We calculated the minimum optical phonon frequency and maximum zone-centre phonon frequency without LO shift of 9 crystals of space group P-6 with PET-OMat-S, using UPET. The results are collected in the table. The mean atomic mass needed no calculation beyond the formula.

```
crystal,min. optical phonon at Γ (cm⁻¹),"max. phonon at Γ, no LO shift (cm⁻¹)",mean atomic mass (u)
SrHfZn6Ge3,69.0,211.21,79.7
Ba3Sr3Zn2N6,71.1,444.43,63.5
Si3Pb3P8,-93.9,465.29,68.1
Si3Sn3P8,-104.4,473.07,49.2
Si3Ge3P8,-133.7,480.64,39.3
HfWO2,-150.5,492.84,98.6
ZrRuWN3,-155.7,653.91,69.7
NbVN2,235.2,661.12,43.0
Ta2Nb2CrWN6,139.8,667.44,72.3
```

The minimum optical phonon frequency was highest for NbVN2 (235.2 cm⁻¹) and lowest for ZrRuWN3 (-155.7 cm⁻¹). Across the table, the mean atomic mass gave no clear indication of the minimum optical phonon frequency. Averaged over the 4 crystals that contain nitrogen, the minimum optical phonon frequency was 72.6 cm⁻¹. For the remaining crystals the mean was -82.7 cm⁻¹. Replacing one element by heavier members of its group gave the series Si3Ge3P8 -133.7 cm⁻¹, Si3Sn3P8 -104.4 cm⁻¹, Si3Pb3P8 -93.9 cm⁻¹. The minimum optical phonon frequency increased at each step. We recorded imaginary phonon frequencies as negative numbers in the table. Any such value indicated that the structure was not stable as it stood. Whether all of these crystals can actually be made was not shown by the calculations, and some exist only on paper.